## Survey of change in volume per atom and distance to the site's neighbours across point defects in crystals that contain tin

Listed below are the change in volume per atom and distance to the site's neighbours of 17 point defects in crystals that contain tin, as obtained from calculations at the PBEsol level with VASP.

| crystal | crystal structure | defect | change in volume (%) | mean distance to neighbours (Å) |
|---|---|---|---|---|
| HfSnO4 | I4_1md | 6.25% N | 1.0 | 2.1227 |
| InSnBrO3 | Pmmm | Ga-doped, cell of 24 atoms | -1.6 | 2.0911 |
| CuAg2Sn | Pmmn | 12.5% In | -0.3 | 2.8712 |
| Si3Ge3Sn2 | Cm | 25% As | -2.0 | 2.5731 |
| Zn2Sn2Sb3As | C2 | Pb-doped, cell of 32 atoms | 0.5 | 2.8548 |
| Si2SnC3 | P3m1 | B-doped, cell of 24 atoms | 1.0 | 2.0686 |
| Si2GeSn | P3m1 | 11.1% Mg | -0.6 | 2.5578 |
| CdSnSb2 | I-42d | 25% In, +0.75% biaxial strain in the (001) plane | -0.3 | 2.8133 |
| CdSnF6 | R-3 | In-doped, cell of 32 atoms | 1.4 | 2.1364 |
| Si5GeSn2 | P-42m | In-doped, cell of 32 atoms | 1.3 | 2.5713 |
| Si4SnC5 | R3m | 20% N | -0.9 | 1.9099 |
| Zr10Sn7 | P-31m | Pb-doped, cell of 34 atoms | 0.3 | 2.8256 |
| SnTe | rock salt | Cu-doped, cell of 32 atoms | -0.6 | 2.9459 |
| Nb3Sn | Pm-3n | 8.33% Zr | 1.5 | 3.0947 |
| SnSiO4 | Cmmm | F-doped, cell of 24 atoms | 6.2 | 2.2006 |
| Ag3Sn | Pmmn | 8.33% Zn | -0.4 | 2.9376 |
| CuAuSn2 | P-3m1 | 16.7% Hg | 1.6 | 2.8568 |

F-doped SnSiO4 shows the largest change in volume per atom in the set, 6.2 %, while the smallest change in volume per atom, -2.0 %, is found for Si3Ge3Sn2 with 25% As. No clear relation between change in volume per atom and distance to the site's neighbours is apparent in this table. Of the crystals in the table, 3 contain oxygen. Their change in volume per atom averages 1.9 %, against 0.2 % for the others.